## Films with (11-20) faces that contain nickel: mean nearest-neighbour distance and surface energy

For 11 films with (11-20) faces that contain nickel, the mean nearest-neighbour distance and surface energy given here were calculated with PET-OMat-S, using UPET 0.3.1.

```
crystal,crystal structure,film,mean nearest-neighbour distance (Å),surface energy (J/m²)
CrNiTe2(11-20),P-3m1,6.0 Å,2.5783,0.499
FeCoNi(11-20),P3m1,5.0 Å,2.3823,2.357
NiPtSi(11-20),P3m1,5.8 Å,2.3201,1.614
Ni3Ge2(11-20),P-6m2,7.7 Å,2.3636,1.229
MnNiTeSe(11-20),P3m1,3.9 Å,2.4579,0.141
NiCu(11-20),WC type,4.9 Å,2.4120,2.109
Al3Ni(11-20),R-3m,4.2 Å,2.5222,1.270
FeNi(11-20),R-3m,6.3 Å,2.4223,2.338
CoNi(11-20),R-3m,4.9 Å,2.3815,2.439
Ni3Ir(11-20),R-3m,6.5 Å,2.4211,2.360
CoNiAs2(11-20),P-3m1,3.6 Å,2.3095,0.530
```

The largest mean nearest-neighbour distance in the table belongs to CrNiTe2(11-20) (2.5783 Å), the smallest to CoNiAs2(11-20) (2.3095 Å). The values of the surface energy and of the mean nearest-neighbour distance appear largely unrelated in the present selection.